**Computed density, effective electron mass and volume per atom for a set of crystals that contain bismuth**

What follows is a table of 9 crystals that contain bismuth together with their density, effective electron mass and volume per atom, each value calculated with LDA in SIESTA 5.4.2.

```
crystal             density (g/cm³)  electron mass (mₑ)  volume per atom (Å³)
LiBiSCl2 (Cmcm)               5.153                0.41                20.551
YBi3Cl12 (Im-3m)              3.159                0.24                37.489
TaSn2BiO6 (Pmm2)              7.618                0.54                15.768
LiScBi2O7 (C2)                6.654                0.42                13.200
Sr2TaBiO6 (Pmm2)              6.811                2.22                16.119
Cs2AgBiBr6 (Fm-3m)            5.247                0.27                33.611
Ba2BiSbO6 (R-3)               7.561                0.36                15.405
AlBiO3 (R3m)                  8.858                0.25                10.646
InBi2SbS6 (R3m)               6.010                0.24                23.400
```

The largest volume per atom in this set belongs to YBi3Cl12 (37.489 Å³), and the smallest volume per atom belongs to AlBiO3 (10.646 Å³). The two properties tend to move in opposite directions: where the volume per atom is larger, the density is usually lower.

The comparison between TaSn2BiO6 and LiScBi2O7 departs from this pattern, since TaSn2BiO6 has the larger volume per atom, 15.768 Å³ against 13.200 Å³, while its density is higher, 7.618 g/cm³ against 6.654 g/cm³. Although TaSn2BiO6 has the larger volume per atom, it is the denser of the two because its atoms are heavier on average, with a mean atomic mass of 72.3 u against 52.9 u for LiScBi2O7. Since density is the mean atomic mass divided by the volume per atom, the heavier atoms account for the difference. The 5 crystals that contain oxygen have a mean volume per atom of 14.228 Å³, while the remaining crystals average 28.763 Å³.

As is usual for LDA, the volumes are slightly smaller than measured ones, and the densities accordingly slightly too high.